Below are 7 point defects in crystals that contain chromium with their change in volume per atom and density of states near the Fermi level. Each value was calculated in Quantum ESPRESSO 7.5 with PBEsol.

| crystal | crystal structure | defect | change in volume (%) | DOS within 0.4 eV of the Fermi level (states/eV per atom) |
|---|---|---|---|---|
| CrW2MoC4 | Pmm2 | 12.5% Re | −0.36 | 0.215 |
| Cs2CrS2 | Ibam | 12.5% Br | 3.76 | 0.367 |
| Cr2Mo2CN3 | P3m1 | 25% V | 0.99 | 0.449 |
| Nb3CrMoN5 | P3m1 | 20% S | 7.93 | 0.560 |
| Cr | bcc | 3.12% Ti | 0.96 | 0.683 |
| CrCo2Si | Heusler | Nb-doped, cell of 32 atoms | 1.99 | 0.687 |
| Cr2GaC | P6_3/mmc | 25% N | 0.21 | 0.940 |

Nb3CrMoN5 with 20% S has the largest change in volume per atom in the table, 7.93 %. CrW2MoC4 with 12.5% Re has the smallest change in volume per atom, −0.36 %. The change in volume per atom does not follow the density of states near the Fermi level in any clear way in these data. The 3 crystals that contain carbon have a mean change in volume per atom of 0.28 %. The others have a mean of 3.66 %.